# The minimum optical phonon frequency, volume per atom, band gap and Young's modulus of crystals of space group Amm2

The table lists the minimum optical phonon frequency, volume per atom, band gap and Young's modulus of 13 crystals of space group Amm2. All values were calculated with PBEsol in VASP.

| crystal | min. optical phonon at Γ (cm⁻¹) | volume per atom (Å³) | band gap (eV) | Young's modulus (GPa) |
|---|---|---|---|---|
| GaIn3P4 | 51.4 | 24.020 | 0.5 | 91.5 |
| K2TaBiO6 | 70.7 | 13.710 | 0.0 | 191.0 |
| TiNbSi4 | 152.6 | 14.269 | 0.0 | 251.3 |
| NaTa2AgO6 | 15.3 | 12.335 | 2.1 | 253.8 |
| TiTaGe2 | 94.5 | 16.124 | 0.0 | 131.1 |
| Si7C | 83.6 | 17.302 | 0.0 | 155.0 |
| ScTaPb2O6 | 44.5 | 13.632 | 2.7 | 139.6 |
| Ni2Pd3PtSi3 | 83.2 | 12.977 | 0.0 | 183.5 |
| RbKCu2O4 | 74.2 | 18.399 | 0.8 | 41.9 |
| V3CN2 | 195.3 | 9.233 | 0.0 | 401.8 |
| Al3InSb2As2 | 35.3 | 27.236 | 0.3 | 76.9 |
| B4AsP3 | 168.8 | 12.053 | 1.0 | 348.9 |
| Sr2ScNbO6 | 59.5 | 13.255 | 1.6 | 178.1 |

In most pairs of crystals, the one with the higher Young's modulus has the smaller volume per atom. Check TiNbSi4 and Sr2ScNbO6 for yourself. TiNbSi4 has the higher Young's modulus (251.3 GPa, against 178.1 GPa for Sr2ScNbO6), yet its volume per atom (14.269 Å³) is larger than that of Sr2ScNbO6 (13.255 Å³). The Young's modulus is highest for V3CN2 and lowest for RbKCu2O4. The values are 401.8 GPa and 41.9 GPa. PBEsol usually gives band gaps below the measured values.